**Values of surface energy and mean nearest-neighbour distance in films with (10-10) faces**

The table lists the surface energy and mean nearest-neighbour distance of 8 films with (10-10) faces, calculated with PET-MAD-S 1.6 in UPET 0.3.1.

| crystal | crystal structure | film | surface energy (J/m²) | mean nearest-neighbour distance (Å) |
|---|---|---|---|---|
| Al5GaN6(10-10) | P31m | 14.1 Å | 2.458 | 1.8580 |
| TaVC2(10-10) | R-3m | 4.4 Å | 3.768 | 2.0029 |
| ZrTi2N3(10-10) | P-3m1 | 8.0 Å | 2.824 | 2.0325 |
| Pd2Ge(10-10) | P-62m | 11.6 Å | 1.392 | 2.4918 |
| Al5W(10-10) | P6_322 | 4.3 Å | 2.097 | 2.6112 |
| Ba3BiN(10-10) | P6_3/mmc | 6.7 Å | 0.422 | 2.8536 |
| Sc2In(10-10) | P6_3/mmc | 13.0 Å | 1.386 | 2.9624 |
| Mg2Pb(10-10) | CdI2 type | 8.8 Å | 0.558 | 3.0400 |

TaVC2(10-10) shows the highest surface energy in the table (3.768 J/m²), while Ba3BiN(10-10) shows the lowest surface energy (0.422 J/m²). In most pairs of crystals, the one whose surface energy is higher has the smaller mean nearest-neighbour distance. TaVC2(10-10) has a higher surface energy than Al5GaN6(10-10) (3.768 J/m² against 2.458 J/m²), yet its mean nearest-neighbour distance is larger, at 2.0029 Å against 1.8580 Å.